Below are 8 films with (001) faces. Their minimum direct gap, ionisation energy and electron affinity come from calculations with rSCAN, run in VASP 6.6.1. A different method, r2SCAN, was used to relax the structures first.

```
crystal       crystal structure                     film  minimum direct gap (eV)  ionisation energy (eV)  electron affinity (eV)
NaH(001)              rock salt                   16.8 Å                     4.26                   4.485                     0.8
CdCl2(001)                 Pnnm                    3.9 Å                     3.98                   8.280                     4.3
CsI(001)                      –  12 Å, Cs at the surface                     4.42                   5.708                     1.3
Li4HN(001)               I4_1/a                    9.8 Å                     1.35                   2.523                     1.4
GeO2(001)              P4_12_12                    7.2 Å                     2.76                   8.380                     5.6
CsRb2I3(001)                  –  12 Å, Rb at the surface                     4.26                   5.862                     1.7
SrH2(001)                  Pnma                    7.2 Å                     3.51                   4.741                     1.2
CaCl2(001)                 Pnnm                   10.3 Å                     5.72                   7.129                     1.5
```

Put the minimum direct gap column next to the electron affinity column and no pattern appears. In this set there is no clear link between them.